### The bulk modulus and Young's modulus of crystals that contain tellurium

The bulk modulus and Young's modulus of 11 crystals that contain tellurium are listed below. They were computed with VASP 6.6.1, using PBE. The mean atomic mass follows directly from the formula. No calculation is needed for it.

```
crystal      structure  bulk modulus (GPa)  mean atomic mass (u)  Young's modulus (GPa)
CaTiTeO2        P4/mmm                  88                 49.51                    122
Mg3Te2S          I-4m2                  40                 60.03                     38
Zn5TeSe2S2       I-4m2                  59                 67.66                     72
Mg2Zn2Te3Se       Pmm2                  41                 80.14                     45
Cd3TeS2          I-4m2                  47                 88.16                     41
Cd2TeS             R3m                  42                 96.12                     38
Cd4Te2SeS         Pmm2                  41                101.98                     39
Mg2CdHgTe4          Cm                  34                109.00                     34
Te5Se               P2                  19                119.50                     31
ZnHg2Te2S           Cm                  42                125.64                     44
ZnHg2Te2S         P3m1                  39                125.64                     21
```

Crystals with a higher bulk modulus mostly have a higher Young's modulus as well. There are exceptions. The tendency fails for Cd3TeS2 and Mg2Zn2Te3Se. Of the two, Cd3TeS2 has the higher bulk modulus, with 47 GPa against 41 GPa. But the Young's modulus of Cd3TeS2 is lower: 41 GPa against 45 GPa. Of all crystals in the table, CaTiTeO2 has the highest Young's modulus, at 122 GPa. The lowest Young's modulus belongs to ZnHg2Te2S (P3m1), at 21 GPa.